The table lists density of states near the Fermi level and work function for 16 films with (110) faces, calculated with PBEsol in GPAW.

| crystal | crystal structure | film | DOS within 0.2 eV of the Fermi level (states/eV per atom) | work function (eV) |
|---|---|---|---|---|
| ScAlAg2(110) | Heusler | 9.2 Å | 0.54 | 4.1 |
| VNi2(110) | Immm | 10.2 Å | 0.93 | 5.0 |
| TiGa(110) | P4/mmm | 15.7 Å | 0.87 | 4.1 |
| TiCoSi(110) | – | 8 Å, Ti at the surface | 0.75 | 4.5 |
| Nb2CrFe(110) | P4/mmm | 4.3 Å | 1.27 | 4.4 |
| WMoN(110) | I4_1md | 6.0 Å | 0.82 | 4.3 |
| Au(110) | fcc | 10.1 Å | 0.33 | 5.1 |
| La3Sc2InCu6(110) | – | 7 Å, Sc at the surface | 1.06 | 3.0 |
| FeRh(110) | CsCl type | 8.4 Å | 0.86 | 5.0 |
| AlCo(110) | CsCl type | 8.0 Å | 0.74 | 5.0 |
| TiAlNiRu(110) | P4mm | 4.3 Å | 0.75 | 4.6 |
| Al3Ni5Sn2(110) | – | 10 Å, Sn at the surface | 0.55 | 4.3 |
| Mn2CoPd(110) | P4/mmm | 8.3 Å | 1.03 | 4.7 |
| MnAl2Cu(110) | P4/mmm | 5.9 Å | 0.58 | 4.7 |
| CuAu3(110) | P4/mmm | 6.1 Å | 0.36 | 5.1 |
| Ta2W3Si10(110) | – | 11 Å, Ta at the surface | 0.53 | 3.9 |

The density of states near the Fermi level ranges from 0.33 states/eV per atom for Au(110) to 1.27 states/eV per atom for Nb2CrFe(110). The work function and the density of states near the Fermi level vary largely independently of one another across the table.